Table of electron affinity and ionisation energy for films with (100) faces

This memo reports electron affinity and ionisation energy for 11 films with (100) faces. All values come from LDA calculations in CP2K. We relax all structures with PBE before these calculations.

| crystal | crystal structure | film | electron affinity (eV) | ionisation energy (eV) |
|---|---|---|---|---|
| ZrTiO4(100) | I-4m2 | 3.9 Å | 4.16 | 7.60 |
| Al2O3(100) | Pbcn | 14.2 Å | 2.36 | 6.40 |
| AlIn2Cu3O6(100) | C2/m | 14.3 Å | 6.02 | 6.11 |
| Al3Ga2As2P3(100) | Imm2 | 4.0 Å | 3.83 | 5.84 |
| In2SeS(100) | Pmn2_1 | 4.1 Å | 4.70 | 5.72 |
| Zn3Cd2TeSe4(100) | Imm2 | 4.2 Å | 3.75 | 5.72 |
| GaInAsP(100) | Pmn2_1 | 8.3 Å | 4.13 | 5.27 |
| Al2Ga3As5(100) | Imm2 | 8.1 Å | 4.09 | 5.19 |
| Sn4PbSe5(100) | I4/mmm | 4.3 Å | 3.89 | 5.02 |
| Cd2SnTe3(100) | I4/mmm | 8.8 Å | 4.95 | 5.00 |
| Sc5AlN6(100) | C2/m | 20.1 Å | 3.74 | 3.77 |

These results do not tie the ionisation energy to the electron affinity in any consistent way. The ionisation energy ranges from 3.77 eV for Sc5AlN6(100) up to 7.60 eV for ZrTiO4(100).